This report covers 10 titanium-doped crystals. For each of them I calculated the change in volume per atom, maximum atomic spin moment and maximum gap near the Fermi level with PBE in VASP, and the table gives the values.

| crystal | crystal structure | defect | change in volume (%) | max. spin moment of an atom (μB) | max. gap near the Fermi level (eV) |
|---|---|---|---|---|---|
| KNbO3 | R3m | Ti-doped, cell of 35 atoms | −1.0 | 0.1 | 2.292 |
| LiIO3 | P6_3 | Ti-doped, cell of 30 atoms | −6.3 | 0.2 | 3.051 |
| Al3InN4 | Pm-3m | Ti-doped, cell of 32 atoms | −2.1 | 0.7 | 1.921 |
| Al2GaN3 | Cm | Ti-doped, cell of 36 atoms | 0.8 | 0.7 | 3.274 |
| Al2In3AsP4 | Cm | Ti-doped, cell of 30 atoms | −0.9 | 0.7 | 0.752 |
| La2O3 | Ia-3 | Ti-doped, cell of 40 atoms | −2.9 | 0.8 | 3.076 |
| Al2GaInO6 | R3 | Ti-doped, cell of 40 atoms | −1.0 | 0.8 | 3.271 |
| ScAl3O6 | R3 | Ti-doped, cell of 40 atoms | −0.4 | 0.9 | 3.857 |
| YAl2BiO6 | R32 | Ti-doped, cell of 40 atoms | −0.6 | 0.9 | 1.949 |
| ScFeBi2O6 | R3 | Ti-doped, cell of 40 atoms | 0.3 | 3.8 | 1.050 |

I see no clear relation between change in volume per atom and maximum gap near the Fermi level in this table.